The table lists the elastic constant C11, volume per atom and band gap of 15 crystals that contain sulfur, calculated with PBE in VASP.

```
crystal   structure  C11 (GPa)  volume per atom (Å³)  band gap (eV)
Pb2SeS         P3m1      47.87                  35.0            1.3
HfS         WC type     237.43                  17.2            0.0
K2BaS2        P-3m1      44.95                  33.3            2.7
BaCd3S4       Pm-3m      86.51                  24.7            0.0
Zn4Se3S       Pm-3m     116.42                  18.7            0.0
ZnCd2S3       I-4m2      91.97                  24.0            1.2
CdS          P6_3mc      80.32                  26.2            1.1
CaZnCdS3       P3m1      68.59                  25.7            1.5
Pb4Se3S       Pm-3m     114.52                  29.4            0.3
GeS             R3m     102.03                  21.0            0.5
BaCa3S        Pm-3m      34.37                  39.1            0.0
Hf2As2S       P-3m1     108.35                  24.2            0.2
ZrS2       fluorite     210.63                  20.5            0.0
Cs4SnS4       P-43m      19.55                  40.2            2.2
PbS        wurtzite      52.60                  33.0            1.4
```

The highest elastic constant C11 belongs to HfS and the lowest elastic constant C11 to Cs4SnS4. As a tendency, a higher elastic constant C11 goes with a smaller volume per atom. Compare Pb4Se3S with BaCd3S4: the elastic constant C11 is 114.52 GPa against 86.51 GPa, so higher for Pb4Se3S, while the volume per atom of Pb4Se3S is larger, 29.4 Å³ against 24.7 Å³.

PBE tends to give band gaps below the measured values. Volumes from PBE tend to be a little larger than measured ones, which makes densities slightly low.